This log entry collects the formation energy, density and volume per atom of 9 crystals that contain antimony, calculated at the SevenNet-l3i5 level in SevenNet. The mean atomic mass is not a calculated result but follows directly from the formula.

```
crystal         structure  formation energy (eV/atom)  mean atomic mass (u)  density (g/cm³)  volume per atom (Å³)
Mn2BiSb             P-6m2                       0.070                 110.2              8.4                21.720
Li2In2Sn2Sb3As       Fmm2                      -0.136                  92.1              5.0                30.835
Ga3Sb2As            I-4m2                      -0.186                  87.9              5.3                27.447
Ga5InSb3As3            Cm                      -0.217                  87.8              5.3                27.500
Cs3Sb2Br9           P-3m1                      -1.300                  97.2              3.9                40.964
Ga3SbAs2               Cm                      -0.259                  80.1              5.2                25.635
SrMg2Sb2            P-3m1                      -0.743                  76.0              4.1                30.866
BiSbTe3                Cc                      -0.086                 142.7              6.7                35.597
Li2PtSb             F-43m                      -0.687                  82.7              8.5                16.083
```

- The largest volume per atom in the table belongs to Cs3Sb2Br9 (40.964 Å³), the smallest volume per atom to Li2PtSb (16.083 Å³).
- Sorting by density roughly reverses the order by volume per atom, with a higher density usually meaning a smaller volume per atom.
- An exception is BiSbTe3 against Ga3SbAs2. Its density is higher (6.7 g/cm³ against 5.2 g/cm³), yet its volume per atom is larger (35.597 Å³ against 25.635 Å³).
- Although BiSbTe3 has more volume per atom than Ga3SbAs2, it is the denser of the two. Its mean atomic mass of 142.7 u against 80.1 u for Ga3SbAs2 accounts for this, since density is that mass divided by the volume per atom.